**Calculated elastic constant C12 and mean nearest-neighbour distance for crystals of space group P-3m1 that contain nitrogen**

19 crystals of space group P-3m1 that contain nitrogen were calculated with SevenNet-0 in SevenNet. The table gives their elastic constant C12 and mean nearest-neighbour distance.

```
crystal    C12 (GPa)  mean nearest-neighbour distance (Å)
Ti4V2CN          121                               2.2689
Zr2MoN3          235                               2.2438
HfTiN2           205                               2.1936
Ti4Ga2CN         110                               2.2768
Zr3CN2           154                               2.3110
Hf2VCN2          227                               2.2120
Ti4Ru2CN         204                               2.2580
ZrHfMo4N6        261                               2.2118
Ti4Cr2CN         147                               2.2362
Ti2NbN3          186                               2.1492
Sc2AlN3          184                               2.1721
Zr2HfN3          196                               2.2785
Sc2GaN3          157                               2.2041
Sc2BN3           569                               2.0296
HfNbN2           240                               2.2279
Ti2CrWN4         386                               2.1240
Hf2TiCN2         220                               2.2297
Nb2VCN2          246                               2.1418
CrW2MoN4         375                               2.1407
```

Crystals with a higher elastic constant C12 mostly have a smaller mean nearest-neighbour distance. Compare Zr2MoN3 with Sc2AlN3: elastic constant C12 235 GPa and 184 GPa, mean nearest-neighbour distance 2.2438 Å and 2.1721 Å. Here the higher elastic constant C12 comes with the larger mean nearest-neighbour distance.